## Table of band gaps for crystals of space group P-3m1 that contain oxygen

In the table, 10 crystals of space group P-3m1 that contain oxygen are listed together with their band gaps, obtained from PBE calculations performed in VASP 6.6.1. The crystal structures used here had previously been relaxed with PBEsol. Mean atomic masses were derived from the formulas and are not outputs of the calculations.

\begin{tabular}{lrr}
\hline
crystal & band gap (eV) & mean atomic mass (u) \\
\hline
HfTiO4 & 3.5 & 48.39 \\
TiSiO4 & 3.3 & 23.32 \\
TiGeO4 & 2.9 & 30.75 \\
ZrHf2O6 & 3.6 & 60.47 \\
Ba3RuSn2O9 & 0.0 & 59.63 \\
Mg6SeSO4 & 0.0 & 26.74 \\
TiSnO4 & 2.5 & 38.43 \\
Ti4In2SiO & 0.0 & 58.15 \\
Sr3Zr2RuO9 & 0.0 & 46.02 \\
Hf2VO6 & 0.0 & 55.99 \\
\hline
\end{tabular}

In TiSiO4 3.3 eV, TiGeO4 2.9 eV, TiSnO4 2.5 eV, where one element is exchanged for successive members of the same group, the band gap drops from each compound to the next. No tendency linking the band gap to the mean atomic mass could be identified from these data.